Each row of the table below is one of 13 antimony-doped crystals. The columns give the distance to the site's neighbours and substitution energy, which we calculated with PET-OMat-S in UPET 0.3.1.

```json
[
  {"crystal": "In", "crystal structure": "fcc", "defect": "Sb-doped, cell of 27 atoms", "mean distance to neighbours (Å)": 3.35, "substitution energy (eV)": -0.108},
  {"crystal": "Mg4GeSn", "crystal structure": "P4/mmm", "defect": "Sb-doped, cell of 24 atoms", "mean distance to neighbours (Å)": 2.99, "substitution energy (eV)": -0.038},
  {"crystal": "WTe2", "crystal structure": "–", "defect": "Sb-doped, sheet, cell of 36 atoms", "mean distance to neighbours (Å)": 2.98, "substitution energy (eV)": 2.199},
  {"crystal": "GeSe", "crystal structure": "–", "defect": "Sb-doped, sheet, cell of 36 atoms", "mean distance to neighbours (Å)": 2.80, "substitution energy (eV)": 1.310},
  {"crystal": "PtBi", "crystal structure": "NiAs type", "defect": "Sb-doped, cell of 32 atoms", "mean distance to neighbours (Å)": 2.80, "substitution energy (eV)": -0.296},
  {"crystal": "InP", "crystal structure": "zinc blende", "defect": "Sb-doped, cell of 32 atoms", "mean distance to neighbours (Å)": 2.70, "substitution energy (eV)": 1.706},
  {"crystal": "Si7Sn", "crystal structure": "R3", "defect": "Sb-doped, cell of 32 atoms", "mean distance to neighbours (Å)": 2.66, "substitution energy (eV)": 0.131},
  {"crystal": "Si5Ge7", "crystal structure": "P3m1", "defect": "Sb-doped, cell of 36 atoms", "mean distance to neighbours (Å)": 2.65, "substitution energy (eV)": 0.641},
  {"crystal": "LiFeP", "crystal structure": "P4/nmm", "defect": "Sb-doped, cell of 24 atoms", "mean distance to neighbours (Å)": 2.49, "substitution energy (eV)": 1.763},
  {"crystal": "WMoN2", "crystal structure": "Pmc2_1", "defect": "Sb-doped, cell of 32 atoms", "mean distance to neighbours (Å)": 2.37, "substitution energy (eV)": 5.169},
  {"crystal": "TiN", "crystal structure": "rock salt", "defect": "Sb-doped, cell of 54 atoms", "mean distance to neighbours (Å)": 2.14, "substitution energy (eV)": 7.752},
  {"crystal": "Si3Ge3N8", "crystal structure": "R-3m", "defect": "Sb-doped, cell of 28 atoms", "mean distance to neighbours (Å)": 2.08, "substitution energy (eV)": 4.354},
  {"crystal": "Ge2SiN4", "crystal structure": "R3m", "defect": "Sb-doped, cell of 28 atoms", "mean distance to neighbours (Å)": 1.99, "substitution energy (eV)": 2.248}
]
```

The substitution energy was highest for Sb-doped TiN at 7.752 eV and lowest for Sb-doped PtBi at -0.296 eV. The substitution energy and the distance to the site's neighbours tended to move in opposite directions. Crystals whose substitution energy was higher mostly had a distance to the site's neighbours that was smaller. The trend breaks for Sb-doped WTe2 and Sb-doped Si7Sn. Although the substitution energy of Sb-doped WTe2 is higher (2.199 eV, compared with 0.131 eV for Sb-doped Si7Sn), the distance to the site's neighbours of Sb-doped WTe2 is larger (2.98 Å, compared with 2.66 Å). We found a further exception when we compared Sb-doped Mg4GeSn with Sb-doped PtBi. The substitution energy of Sb-doped Mg4GeSn was higher, at -0.038 eV against -0.296 eV, while its distance to the site's neighbours was larger, at 2.99 Å against 2.80 Å. We split the table into two groups. The 4 crystals that contain nitrogen had a mean substitution energy of 4.881 eV, and the rest had a mean of 0.812 eV.

Each defect was neutral, and each defect energy was taken relative to the pure elements with which atoms were exchanged.